Calculated defect formation energy, maximum atomic spin moment and outward shift of the neighbours for point defects in crystals that contain scandium

This data set contains 9 point defects in crystals that contain scandium. For each, VASP with PBEsol provides the calculated defect formation energy, maximum atomic spin moment and outward shift of the neighbours.

```
crystal,crystal structure,defect,defect formation energy (eV),max. spin moment of an atom (μB),mean outward shift of neighbours (Å)
YSc3O6,R3,"Y vacancy, cell of 39 atoms",12.5,0.43,0.283
Sc4Al3GaN8,Pm,"Al vacancy (site 1 of 3), cell of 31 atoms",7.2,0.14,0.176
ScInN2,R-3m,"Sc vacancy, −2% biaxial strain in the (0001) plane, cell of 27 atoms",8.9,0.07,0.161
ScInO3,R3m,"Sc vacancy, cell of 34 atoms",13.3,0.41,0.097
GdScFe4,F-43m,"Gd-on-Sc antisite, cell of 24 atoms",0.7,6.65,0.029
Sc2BiClO4,P4/mmm,"Cl vacancy, cell of 31 atoms",4.3,0.17,0.001
ScAl5N6,Cm,"N vacancy (site 1 of 6), cell of 35 atoms",5.2,0.22,-0.031
ScAl2In3N6,P3m1,"N vacancy (site 6 of 6), cell of 35 atoms",1.5,0.08,-0.094
Cs2ScAgCl6,Fm-3m,"Cl vacancy, cell of 29 atoms",3.7,0.22,-0.640
```

- The Cl vacancy in Cs2ScAgCl6 shows the smallest outward shift of the neighbours (−0.640 Å), while the Y vacancy in YSc3O6 shows the largest (0.283 Å).
- Crystals with a larger outward shift of the neighbours mostly have a higher defect formation energy as well.
- Compare the Al vacancy in Sc4Al3GaN8 with the Sc vacancy in ScInO3: the Al vacancy in Sc4Al3GaN8 has a larger outward shift of the neighbours (0.176 Å against 0.097 Å), and still its defect formation energy is lower (7.2 eV against 13.3 eV).
- The outward shift of the neighbours of the Gd-on-Sc antisite in GdScFe4 (0.029 Å) is larger than that of the N vacancy in ScAl5N6 (−0.031 Å), and still the defect formation energy of the Gd-on-Sc antisite in GdScFe4, 0.7 eV, is lower than the 5.2 eV of the N vacancy in ScAl5N6. This pair also runs against the tendency.

Neutral defects only: the energies count atoms as exchanged with the pure elements.